Minimum optical phonon frequency and static permittivity across crystals that contain aluminium

For 18 crystals that contain aluminium, r2SCAN calculations in the unnamed plane-wave code yield the minimum optical phonon frequency and static permittivity shown in the table.

| crystal | min. optical phonon at Γ (cm⁻¹) | static relative permittivity |
|---|---|---|
| AlGa2As2P (P3m1) | 60.76 | 11.8 |
| Li2Al2SeS3 (C2) | 109.87 | 6.6 |
| AlCuO2 (P6_3/mmc) | 76.73 | 9.0 |
| Al2TeSe4 (I4/m) | 90.32 | 16.7 |
| Al2Ga2SiO8 (C2/m) | 163.31 | 9.7 |
| AlInP2 (P-4m2) | 107.49 | 10.9 |
| AlBO3 (R-3c) | 322.25 | 8.2 |
| MgAlGaSe4 (I-4) | 83.07 | 8.0 |
| Al5GaAs6 (Pmm2) | 64.72 | 10.7 |
| NbAl2SbO8 (Cm) | 120.68 | 11.7 |
| LiAlTe2 (I-42d) | 54.53 | 7.7 |
| Sc3AlGaN5 (Cm) | 76.34 | 62.4 |
| AlGaIn2AsP3 (Pmm2) | 67.86 | 12.0 |
| YAl3Ga2N6 (P3m1) | 36.05 | 10.6 |
| Sc4AlInN6 (C2/m) | 135.28 | 43.1 |
| Al11InO17 (P6_3/mmc) | 39.61 | 14.5 |
| ScAl3Ga2N6 (P3m1) | 75.28 | 9.7 |
| NaAlO2 (R-3m) | 208.40 | 7.9 |

These results do not tie the static permittivity to the minimum optical phonon frequency in any consistent way. Averaged over the 3 crystals that contain scandium, the static permittivity is 38.4. The other crystals average 10.4.